The table collects r2SCAN results from the unnamed code for the outward shift of the neighbours, defect formation energy and density of states near the Fermi level of 16 point defects in crystals that contain barium.

```
crystal         crystal structure                                                       defect  mean outward shift of neighbours (Å)  defect formation energy (eV)  DOS within 0.4 eV of the Fermi level (states/eV per atom)
Ba2MoO4                    I4/mmm                                 Mo vacancy, cell of 34 atoms                                   0.2                           1.0                                                       0.30
BaPtP                       P2_13                                 Pt vacancy, cell of 23 atoms                                   0.2                           1.9                                                       0.37
Ba2YCu3O8                  P4/mmm                   Cu vacancy (6-fold site), cell of 27 atoms                                   0.2                           5.1                                                       0.60
BaSrTa2O6                  P4/mmm                                 Ta vacancy, cell of 29 atoms                                   0.2                           0.3                                                       0.11
BaPd2As2                   I4/mmm                                 Pd vacancy, cell of 24 atoms                                   0.1                           0.8                                                       0.48
BaCuRuAs2                   I-4m2                                 Ru vacancy, cell of 24 atoms                                   0.1                           0.4                                                       0.66
RbKBa6                      P-6m2            Rb-on-Ba antisite (site 1 of 2), cell of 24 atoms                                   0.0                           0.2                                                       1.51
Ba3TiTa2O9                  P-3m1                          Ti-on-Ta antisite, cell of 45 atoms                                   0.0                          -1.5                                                       0.25
Ba2ZrNbO6                  P4/mmm          O vacancy (next to 1 Nb and 1 Zr), cell of 29 atoms                                   0.0                           6.8                                                       0.27
AcBa3                    P6_3/mmc                                 Ac vacancy, cell of 23 atoms                                   0.0                           0.9                                                       1.74
BaNb2PbO6                  P4/mmm                    O vacancy (site 2 of 2), cell of 29 atoms                                   0.0                           5.2                                                       0.30
BaSc4Si3                   P4/mmm                                 Sc vacancy, cell of 31 atoms                                  -0.1                           2.0                                                       0.68
Ba2SrSi6                      P-1                   Si vacancy (site 1 of 3), cell of 35 atoms                                  -0.1                           1.1                                                       0.30
Ba4Mg2In2Si3Ge               Fmm2  Ge-on-Mg antisite (next to 1 Ge and 2 Si), cell of 24 atoms                                  -0.1                          -0.2                                                       0.35
BaHfAs2                      R-3m                          Hf-on-Ba antisite, cell of 28 atoms                                  -0.1                           2.4                                                       0.25
BaSi2                   CdI2 type                                 Si vacancy, cell of 53 atoms                                  -0.2                           1.0                                                       0.32
```

Knowing the density of states near the Fermi level of a crystal here says little about its defect formation energy. The highest density of states near the Fermi level belongs to the Ac vacancy in AcBa3, with 1.74 states/eV per atom. At the other end, the density of states near the Fermi level of the Ta vacancy in BaSrTa2O6 is lowest, with 0.11 states/eV per atom.

Each defect is neutral, and its energy refers to exchange of atoms with the pure elements.